Crystals that contain tantalum: net spin moments per atom

For 16 crystals that contain tantalum we ran LAK calculations in VASP 6.6.1. The table shows the resulting net spin moments per atom. The geometries come from an earlier relaxation with PBEsol. We list the mean atomic mass for reference. It is obtained from the formula alone.

```
crystal     structure  net moment per atom (μB)  mean atomic mass (u)
TaNbV2O8         Imm2                     0.333                    42
Zr2Ta3CrN6       P3m1                     0.218                    72
Ba2TaRuO6      P4/mmm                     0.105                    65
TaVO4          P2_1/c                     0.333                    49
Ta2NbCr3C6       Pmmm                     0.624                    57
Ta2NbVO8         Cmm2                     0.327                    53
TaCrN2            P-6                     0.378                    65
Ta3Mn3Sn2       P-6m2                     1.163                   118
TaRuO4         P2_1/c                     0.167                    58
TaFe2B4          Immm                     0.617                    48
TiTaO4           Cmmm                     0.141                    49
TaFeS2O2         P2/m                     0.000                    55
TaVO4          I4_1md                     0.333                    49
Ti2TaNbO8        C2/m                     0.164                    41
TaVO4         P-42_1m                     0.333                    49
TaFePb2O6      P4/mmm                     0.496                    75
```

The largest net spin moment per atom in the table belongs to Ta3Mn3Sn2 (1.163 μB). The smallest net spin moment per atom belongs to TaFeS2O2 (0.000 μB). Knowing the mean atomic mass of one of these crystals tells you little about its net spin moment per atom.